## Crystals of three elements: Debye temperature, longitudinal speed of sound and volume per atom

This section looks at 15 crystals of three elements. For each of them, the Debye temperature, longitudinal speed of sound and volume per atom were calculated with PET-OMat-S, using UPET 0.3.1.

| crystal | structure | elastic Debye temperature (K) | longitudinal speed of sound (km/s) | volume per atom (Å³) |
|---|---|---|---|---|
| SiGeS4 | I-4 | 282.63 | 4.1 | 24.457 |
| K3Fe2Cl7 | I4/mmm | 227.28 | 3.8 | 26.018 |
| Zr5Hf2N7 | C2/m | 551.33 | 6.8 | 12.001 |
| FeRu2Sn3 | Imma | 331.54 | 4.9 | 19.575 |
| Ta2VC3 | C2/c | 581.81 | 6.7 | 10.632 |
| Ti4Al7Pt | Pmmm | 477.58 | 6.4 | 15.773 |
| Nb4C3N2 | C2/m | 548.08 | 6.6 | 12.609 |
| MnCoSb | I-4m2 | 304.48 | 4.7 | 16.383 |
| Mg3PCl3 | Pm-3m | 462.72 | 6.5 | 20.560 |
| Li18Ga5Si3 | P3m1 | 388.75 | 5.0 | 15.788 |
| SrGaAg2 | R-3m | 186.94 | 3.2 | 25.190 |
| Al3Cu2Ag | C2 | 302.02 | 4.8 | 14.672 |
| YInN2 | Pm | 475.36 | 6.1 | 13.890 |
| CdNi3N | Pm-3m | 403.29 | 5.5 | 11.429 |
| TiIn6W | C2/m | 227.56 | 3.6 | 21.105 |

- K3Fe2Cl7 has the largest volume per atom in the table (26.018 Å³), while the smallest volume per atom belongs to Ta2VC3 (10.632 Å³).
- On the whole, the Debye temperature tends to be lower where the volume per atom is larger.
- An exception is Mg3PCl3: its volume per atom is larger than that of Al3Cu2Ag (20.560 Å³ against 14.672 Å³), yet its Debye temperature is higher (462.72 K against 302.02 K).
- A mean volume per atom of 12.482 Å³ is found for the 4 crystals that contain nitrogen, while the other crystals have a mean of 19.105 Å³.